The table lists the mean nearest-neighbour distance and maximum zone-centre phonon frequency without LO shift of 18 crystals that contain indium, calculated with rVV10 in the unnamed plane-wave code. Some of these crystals exist only on paper. Calculations of this kind do not show which of them can be made.

| crystal | structure | mean nearest-neighbour distance (Å) | max. phonon at Γ, no LO shift (cm⁻¹) |
|---|---|---|---|
| In2GeSb2Te7 | P3m1 | 3.0261 | 156.04 |
| InGeBiTe4 | R3m | 3.0334 | 145.86 |
| GaInSe2 | R3m | 2.6115 | 248.71 |
| InSe | P6_3/mmc | 2.7002 | 211.29 |
| In3GeBiTe7 | P3m1 | 3.0198 | 141.76 |
| InB2N3 | Amm2 | 1.5400 | 1387.57 |
| ScInGe2S5 | P3m1 | 2.5728 | 325.19 |
| InTe | R3m | 2.8688 | 190.20 |
| InHgB2C2 | P-3m1 | 2.0318 | 762.81 |
| ScInGe2Te5 | P3m1 | 2.9469 | 216.83 |
| GaInSeS | P-6m2 | 2.5451 | 300.48 |
| Al2In2P3N | Pmm2 | 2.2331 | 613.46 |
| In2GeTe4 | R3m | 2.9573 | 174.54 |
| In2Se3 | Cmc2_1 | 2.6623 | 216.60 |
| In2Te3 | Cmc2_1 | 2.8760 | 173.26 |
| GaInSe2 | P6_3mc | 2.6112 | 249.74 |
| InSe | R3m | 2.7009 | 210.85 |
| In2Te3 | R-3m | 3.0107 | 132.67 |

No crystal in the table exceeds the mean nearest-neighbour distance of InGeBiTe4, which is 3.0334 Å. None falls below that of InB2N3, which is 1.5400 Å. A larger mean nearest-neighbour distance generally goes with a lower maximum zone-centre phonon frequency without LO shift. An exception is ScInGe2Te5. With a larger mean nearest-neighbour distance than InSe (R3m) (2.9469 Å and 2.7009 Å), it has the higher maximum zone-centre phonon frequency without LO shift (216.83 cm⁻¹ and 210.85 cm⁻¹).